The table below lists the minimum direct gap, density and mean nearest-neighbour distance of 14 crystals that contain gallium, as calculated with r2SCAN+D3(BJ) in VASP. The mean atomic mass is taken from the chemical formula and does not depend on the calculations.

```
crystal     structure  minimum direct gap (eV)  mean atomic mass (u)  density (g/cm³)  mean nearest-neighbour distance (Å)
GaB3N4           C2/m                     2.26                 19.77              3.3                                 1.51
GaBAsN           Amm2                     1.97                 42.37              4.3                                 1.67
AlGaBN3            Cm                     2.80                 24.92              4.5                                 1.71
GaInO2            R3m                     0.56                 54.14              6.1                                 2.02
GaS            P6_3mc                     2.24                 50.89              3.9                                 2.33
Ga5InS6            Cm                     1.99                 54.65              4.1                                 2.34
AlGa3P4         P-4m2                     1.89                 45.01              3.7                                 2.35
Ga2AsP           P3m1                     1.30                 61.34              4.8                                 2.38
GaCuCl4          P2/m                     1.04                 45.84              3.7                                 2.38
Ga2In2SeS3         Cm                     1.42                 68.03              4.6                                 2.39
Ga6Te2Se3S         Cm                     1.21                 78.54              4.9                                 2.45
GaTlS2           P3m1                     0.78                 84.56              5.8                                 2.47
Ga8Te3Se5        P3m1                     0.85                 83.46              5.2                                 2.48
Ga4Te3Se         P3m1                     0.73                 92.58              5.3                                 2.52
```

Looking at the minimum direct gap column, AlGaBN3 stands at the top with 2.80 eV, whereas GaInO2, at 0.56 eV, has the smallest minimum direct gap of the table. The two properties tend to move in opposite directions: where the minimum direct gap is larger, the density is usually lower. The comparison between AlGaBN3 and AlGa3P4 departs from this pattern, since AlGaBN3 has the larger minimum direct gap, 2.80 eV against 1.89 eV, while its density is higher, 4.5 g/cm³ against 3.7 g/cm³. Averaged over the 3 crystals that contain boron, the minimum direct gap is 2.34 eV. For the rest of the table the mean is 1.27 eV.